**Calculated values of band gaps across crystals of space group P2_1/c**

We compute the band gaps of 12 crystals of space group P2_1/c with PBEsol, using VASP, and collect the results in the table below. The geometries stem from an earlier relaxation at the PBE level. The mean atomic mass column reflects the composition only and is not a result of the calculations.

```
crystal	band gap (eV)	mean atomic mass (u)
VO2	0.000	28
Y2MgZrO6	3.803	39
CuP2	0.767	42
Y2ZrZnO6	2.756	43
Y2ZrCdO6	1.913	48
TiTaO4	0.000	49
CdGeN2	0.627	53
GeSnN2	1.116	55
Y2ZrHgO6	2.326	57
IrWO4	0.000	73
CoAgAs4	0.000	78
BaPSe3	2.048	81
```

In the series Y2ZrZnO6 2.756 eV, Y2ZrCdO6 1.913 eV, Y2ZrHgO6 2.326 eV, one element moves down its group of the periodic table, and the band gap changes direction along the way. In this set, the mean atomic mass does not follow the band gap in any evident way. For the 4 entries that contain zirconium, the average band gap comes to 2.700 eV, while the remaining entries average 0.570 eV.